## Point defects in crystals that contain iron, calculated maximum shift of a host atom, gap between filled and empty levels and maximum atomic spin moment

Below are 16 point defects in crystals that contain iron with their maximum shift of a host atom, gap between filled and empty levels and maximum atomic spin moment. Each value was computed in VASP at the PBE level.

<table>
<tr><th>crystal</th><th>crystal structure</th><th>defect</th><th>max. shift of a host atom (Å)</th><th>gap between filled and empty levels (eV)</th><th>max. spin moment of an atom (μB)</th></tr>
<tr><td>Cs2CdFeC6N6</td><td>Fm-3m</td><td>N vacancy, cell of 31 atoms</td><td>0.893</td><td>0.000</td><td>0.38</td></tr>
<tr><td>TaFeO4</td><td>P2_1/c</td><td>O interstitial, cell of 37 atoms</td><td>0.742</td><td>0.580</td><td>3.79</td></tr>
<tr><td>Sr2FeH6</td><td>Fm-3m</td><td>Fe vacancy, cell of 35 atoms</td><td>0.416</td><td>0.000</td><td>0.74</td></tr>
<tr><td>Cr3FeO6</td><td>R3</td><td>Fe interstitial, cell of 41 atoms</td><td>0.371</td><td>0.000</td><td>3.58</td></tr>
<tr><td>Sc2FeBiO6</td><td>R3</td><td>Fe vacancy, cell of 39 atoms</td><td>0.362</td><td>0.000</td><td>3.75</td></tr>
<tr><td>BiFeO3</td><td>R3c</td><td>Fe-on-Bi antisite, cell of 30 atoms</td><td>0.309</td><td>0.651</td><td>3.88</td></tr>
<tr><td>FeBO3</td><td>R-3c</td><td>B vacancy, cell of 39 atoms</td><td>0.309</td><td>0.272</td><td>3.87</td></tr>
<tr><td>ScFeBi2O6</td><td>R3</td><td>Bi vacancy (site 1 of 2), cell of 29 atoms</td><td>0.288</td><td>0.000</td><td>3.89</td></tr>
<tr><td>ScFeO3</td><td>R3c</td><td>Fe vacancy, cell of 39 atoms</td><td>0.272</td><td>0.534</td><td>3.68</td></tr>
<tr><td>FeAs2</td><td>Pnnm</td><td>Li interstitial, cell of 25 atoms</td><td>0.266</td><td>0.000</td><td>0.67</td></tr>
<tr><td>TiFeO3</td><td>R3c</td><td>O vacancy, cell of 39 atoms</td><td>0.253</td><td>0.000</td><td>3.46</td></tr>
<tr><td>FeSi</td><td>P2_13</td><td>Fe vacancy, cell of 31 atoms</td><td>0.216</td><td>0.016</td><td>0.62</td></tr>
<tr><td>NbFeO4</td><td>Cmmm</td><td>Fe-on-Nb antisite, cell of 36 atoms</td><td>0.150</td><td>0.127</td><td>3.91</td></tr>
<tr><td>FePCl</td><td>Pmn2_1</td><td>Fe interstitial, cell of 25 atoms</td><td>0.134</td><td>0.282</td><td>1.40</td></tr>
<tr><td>CrFeO3</td><td>R-3</td><td>Cr-on-Fe antisite, cell of 40 atoms</td><td>0.067</td><td>0.090</td><td>3.77</td></tr>
<tr><td>Fe2NiPdSb12</td><td>P-1</td><td>Ni-on-Fe antisite (site 1 of 2), cell of 32 atoms</td><td>0.065</td><td>0.000</td><td>0.03</td></tr>
</table>

No clear trend links the maximum shift of a host atom to the maximum atomic spin moment here. The maximum shift of a host atom spans from 0.065 Å for the Ni-on-Fe antisite in Fe2NiPdSb12 to 0.893 Å for the N vacancy in Cs2CdFeC6N6. The maximum atomic spin moment hardly separates the O interstitial in TaFeO4 (3.79 μB) from the Cr-on-Fe antisite in CrFeO3 (3.77 μB). The maximum shift of a host atom does, at 0.742 Å and 0.067 Å.